For each of 10 iron-doped crystals the table gives maximum atomic spin moment and change in volume per atom from r2SCAN+rVV10 calculations run in the unnamed plane-wave code.

| crystal | crystal structure | defect | max. spin moment of an atom (μB) | change in volume (%) |
|---|---|---|---|---|
| WS2 | P6_3/mmc | Fe-doped, cell of 24 atoms | 2.6 | −0.25 |
| MoTe2 | P6_3/mmc | Fe-doped, cell of 24 atoms | 2.7 | 0.14 |
| CdGeP2 | I-42d | Fe-doped, cell of 32 atoms | 3.3 | −1.60 |
| ZrPtTeS3 | P3m1 | Fe-doped, cell of 24 atoms | 3.4 | −0.38 |
| MgTe | wurtzite | Fe-doped, cell of 48 atoms | 3.5 | −0.63 |
| SnO | P4/nmm | Fe-doped, cell of 32 atoms | 3.5 | −0.36 |
| Al3Ga4As5P2 | R3m | Fe-doped, cell of 42 atoms | 3.6 | −0.05 |
| SiSn6O8 | F-43m | Fe-doped, cell of 60 atoms | 3.8 | 0.05 |
| CuSiO3 | Pmma | Fe-doped, cell of 30 atoms | 3.8 | −0.41 |
| MnNi | CsCl type | Fe-doped, cell of 32 atoms | 3.9 | −0.36 |

Here the maximum atomic spin moment gives no clear indication of the change in volume per atom. No crystal in the table exceeds Fe-doped MoTe2 in change in volume per atom (0.14 %), and none falls below Fe-doped CdGeP2 (−1.60 %).